# A table of lattice parameter a and minimum direct gap for crystals of space group P3m1

Using rMS-RPBEl in VASP 6.6.1, we obtained the lattice parameter a and minimum direct gap of 6 crystals of space group P3m1. The table shows them.

| crystal | a (Å) | minimum direct gap (eV) |
|---|---|---|
| MgHgS2 | 4.16 | 0.99 |
| MgCdS2 | 4.14 | 2.36 |
| MgZnS2 | 3.95 | 2.81 |
| InBN2 | 3.07 | 0.80 |
| GaBN2 | 2.89 | 3.39 |
| AlBN2 | 2.87 | 5.19 |

The lattice parameter a ranges from 2.87 Å for AlBN2 to 4.16 Å for MgHgS2. The minimum direct gap largely runs against the lattice parameter a. Crystals with a larger lattice parameter a mostly show a smaller minimum direct gap. Compare MgCdS2 with InBN2. The lattice parameter a of MgCdS2 is larger, at 4.14 Å against 3.07 Å. But its minimum direct gap is larger, at 2.36 eV against 0.80 eV. The mean lattice parameter a is 4.08 Å among the 3 crystals that contain sulfur and 2.94 Å among the remaining ones.